**Crystals of two elements: maximum atomic spin moments**

We calculated the maximum atomic spin moments of 12 crystals of two elements with LDA, using SIESTA, and collected the results in the table. All structures had first been relaxed with a separate method, r2SCAN. The formula alone determines the mean atomic mass, so that column is not a result of the calculations.

| crystal | max. spin moment of an atom (μB) | mean atomic mass (u) |
|---|---|---|
| MnB2 (P6/mmm) | 2.17 | 25.52 |
| VO2 (I4/mmm) | 0.71 | 27.65 |
| VO2 (P4_2/mnm) | 0.96 | 27.65 |
| V2O3 (R-3c) | 1.11 | 29.98 |
| Fe2O3 (R-3c) | 3.06 | 31.94 |
| Mn2N (P-31m) | 1.92 | 41.29 |
| Mn3Si (Fm-3m) | 1.95 | 48.22 |
| FeNi3 (Cu3Au type) | 2.77 | 57.98 |
| Mn3Sn (Fm-3m) | 3.09 | 70.88 |
| VAg3 (P4/mmm) | 1.70 | 93.64 |
| CoPd3 (P6_3/mmc) | 2.05 | 94.55 |
| VAu3 (P4/mmm) | 1.50 | 160.46 |

In this table, maximum atomic spin moment and mean atomic mass show no clear relation. The largest maximum atomic spin moment in the table belongs to Mn3Sn (3.09 μB), the smallest to VO2 (I4/mmm) (0.71 μB).